### The volume per atom and effective hole mass of crystals of space group I4mm

Calculations with PBEsol in VASP 6.6.1 yield the volume per atom and effective hole mass of the 9 crystals of space group I4mm in the table.

| crystal | volume per atom (Å³) | hole mass (mₑ) |
|---|---|---|
| Cs2AgBiIBr5 | 36.24 | 0.325 |
| BaSr2CaSb2O | 30.30 | 0.233 |
| Hg2IF | 29.02 | 0.655 |
| Ca4AsPO | 21.71 | 0.369 |
| Mg4PbSe2S3 | 21.36 | 0.864 |
| Na4Zn4SiSe2C | 19.32 | 1.355 |
| KMnTlF4 | 16.69 | 1.189 |
| Ba3ZrHfO7 | 15.76 | 1.341 |
| BaTiPbO4 | 14.64 | 0.741 |

Where the effective hole mass is larger, the volume per atom is mostly smaller. An exception is Na4Zn4SiSe2C: its effective hole mass is larger than that of BaTiPbO4 (1.355 mₑ against 0.741 mₑ), yet its volume per atom is larger (19.32 Å³ against 14.64 Å³). No crystal in the table exceeds the volume per atom of Cs2AgBiIBr5 (36.24 Å³), and none falls below that of BaTiPbO4 (14.64 Å³). Such calculations leave open whether each crystal here can actually be made, and a few are known only on paper.